The table below lists the bulk modulus, Poisson's ratio and mean nearest-neighbour distance of 11 crystals of two elements. I calculated all values with MACE-MPA-0 in MACE.

\begin{tabular}{lrrrr}
\hline
crystal & structure & bulk modulus (GPa) & Poisson's ratio & mean nearest-neighbour distance (Å) \\
\hline
AlN & P6\_3/mmc & 222.92 & 0.265 & 1.9016 \\
Si7Ge & P-43m & 83.57 & 0.261 & 2.3758 \\
Si3Ge5 & P-43m & 76.27 & 0.261 & 2.4226 \\
Co7Cu & C2/m & 189.25 & 0.286 & 2.4697 \\
Fe5Ni & Cmmm & 180.73 & 0.307 & 2.4752 \\
Co3Pd2 & C2/m & 183.72 & 0.313 & 2.5427 \\
NiCu3 & Cu3Au type & 139.08 & 0.328 & 2.5494 \\
TaCu & WC type & 135.16 & 0.439 & 2.7667 \\
MgTe & NiAs type & 48.46 & 0.300 & 2.9854 \\
YAl3 & Cu3Au type & 73.69 & 0.178 & 3.0168 \\
LaBi2 & Cmmm & 47.71 & 0.360 & 3.3717 \\
\hline
\end{tabular}

- Of all entries, LaBi2 has the largest mean nearest-neighbour distance, at 3.3717 Å, and AlN the smallest, at 1.9016 Å.
- On the whole, mean nearest-neighbour distance falls as bulk modulus rises in this table, though not in every case.
- Compare Co3Pd2 with Si7Ge: with bulk modulus values of 183.72 GPa and 83.57 GPa, the bulk modulus of Co3Pd2 is higher. Its mean nearest-neighbour distance, however, is larger, at 2.5427 Å against 2.3758 Å.